Covered here: 8 crystals of four elements, each with its maximum zone-centre phonon frequency without LO shift, minimum optical phonon frequency and mean nearest-neighbour distance as calculated by PBE in CP2K.

```json
[
  {"crystal": "HgPb2Te2Se (P-3m1)", "max. phonon at Γ, no LO shift (cm⁻¹)": 120.1, "min. optical phonon at Γ (cm⁻¹)": 17.67, "mean nearest-neighbour distance (Å)": 3.11},
  {"crystal": "BaPbPI (Pmm2)", "max. phonon at Γ, no LO shift (cm⁻¹)": 249.2, "min. optical phonon at Γ (cm⁻¹)": -25.86, "mean nearest-neighbour distance (Å)": 3.01},
  {"crystal": "CdHg2Te2Se (P3m1)", "max. phonon at Γ, no LO shift (cm⁻¹)": 151.4, "min. optical phonon at Γ (cm⁻¹)": 19.12, "mean nearest-neighbour distance (Å)": 2.80},
  {"crystal": "LiGaAgPt (F-43m)", "max. phonon at Γ, no LO shift (cm⁻¹)": 330.7, "min. optical phonon at Γ (cm⁻¹)": 124.12, "mean nearest-neighbour distance (Å)": 2.72},
  {"crystal": "Zr2HfTiSe8 (P-42m)", "max. phonon at Γ, no LO shift (cm⁻¹)": 248.8, "min. optical phonon at Γ (cm⁻¹)": -45.68, "mean nearest-neighbour distance (Å)": 2.60},
  {"crystal": "V2PtP2Br2 (C2/m)", "max. phonon at Γ, no LO shift (cm⁻¹)": 426.2, "min. optical phonon at Γ (cm⁻¹)": 82.58, "mean nearest-neighbour distance (Å)": 2.41},
  {"crystal": "Hf2SiGeO8 (C2)", "max. phonon at Γ, no LO shift (cm⁻¹)": 1050.0, "min. optical phonon at Γ (cm⁻¹)": -64.46, "mean nearest-neighbour distance (Å)": 1.73},
  {"crystal": "ZrHfSi2O8 (I-4m2)", "max. phonon at Γ, no LO shift (cm⁻¹)": 979.4, "min. optical phonon at Γ (cm⁻¹)": 135.55, "mean nearest-neighbour distance (Å)": 1.72}
]
```

Crystals with a higher maximum zone-centre phonon frequency without LO shift mostly have a smaller mean nearest-neighbour distance, though there are exceptions. For BaPbPI (maximum zone-centre phonon frequency without LO shift 249.2 cm⁻¹, mean nearest-neighbour distance 3.01 Å) and CdHg2Te2Se (maximum zone-centre phonon frequency without LO shift 151.4 cm⁻¹, mean nearest-neighbour distance 2.80 Å), the tendency fails: the higher maximum zone-centre phonon frequency without LO shift belongs to BaPbPI, yet its mean nearest-neighbour distance is larger. Among all entries, HgPb2Te2Se shows the largest mean nearest-neighbour distance (3.11 Å) and ZrHfSi2O8 the smallest (1.72 Å). In this table, a negative frequency stands for an imaginary one. Any such value shows the structure to be unstable as given.